## Computed mean nearest-neighbour distance, ionisation energy and surface energy for a set of films with (11-20) faces

For 15 films with (11-20) faces, the mean nearest-neighbour distance, ionisation energy and surface energy were computed with PBE+D3(BJ) using SIESTA 5.4.2, and the results are collected in the following table.

```
crystal          crystal structure    film  mean nearest-neighbour distance (Å)  ionisation energy (eV)  surface energy (J/m²)
RbLaCl4(11-20)                R-3m   5.1 Å                                 2.85                    6.74                  0.251
SrCaF4(11-20)                 R-3m   7.9 Å                                 2.34                    6.25                  0.816
MgCdSeS(11-20)                P3m1   8.3 Å                                 2.48                    6.23                  0.589
Cd2SeS(11-20)                 P3m1   4.3 Å                                 2.53                    6.11                  0.439
CdSe(11-20)               wurtzite   4.3 Å                                 2.62                    6.00                  0.409
CdHgS2(11-20)                 P3m1   6.3 Å                                 2.52                    5.94                  0.483
ZnSe(11-20)               wurtzite  11.9 Å                                 2.45                    5.78                  0.560
KCaCO3F(11-20)               P-6m2   7.6 Å                                 1.79                    5.52                  0.699
ZnCdO2(11-20)                  R3m   5.0 Å                                 1.98                    5.48                  1.142
Ag2BrCl(11-20)                R-3m   5.9 Å                                 2.77                    5.43                  0.569
HgCdTe2(11-20)                 R3m   6.9 Å                                 2.81                    4.93                  0.409
AlGaSbAs(11-20)               P3m1   8.4 Å                                 2.52                    4.92                  0.651
AlInBiSb(11-20)                R3m   6.9 Å                                 2.75                    4.31                  0.591
Li3As(11-20)                P6/mmm   6.8 Å                                 2.40                    3.74                  0.808
Ba2SO(11-20)                  R-3m   8.3 Å                                 2.63                    3.08                  0.734
```

When the crystals are compared in pairs, the one with the larger mean nearest-neighbour distance usually has the lower surface energy. A counterexample is Ba2SO(11-20), whose mean nearest-neighbour distance (2.63 Å) is larger than that of ZnSe(11-20) (2.45 Å) but whose surface energy (0.734 J/m²) is higher than the value for ZnSe(11-20) (0.560 J/m²). Similarly, the results for AlInBiSb(11-20) and CdHgS2(11-20) do not fit the tendency. With 2.75 Å and 2.52 Å, respectively, the mean nearest-neighbour distance is larger for AlInBiSb(11-20), but the surface energy of AlInBiSb(11-20), 0.591 J/m², is higher than that of CdHgS2(11-20), 0.483 J/m².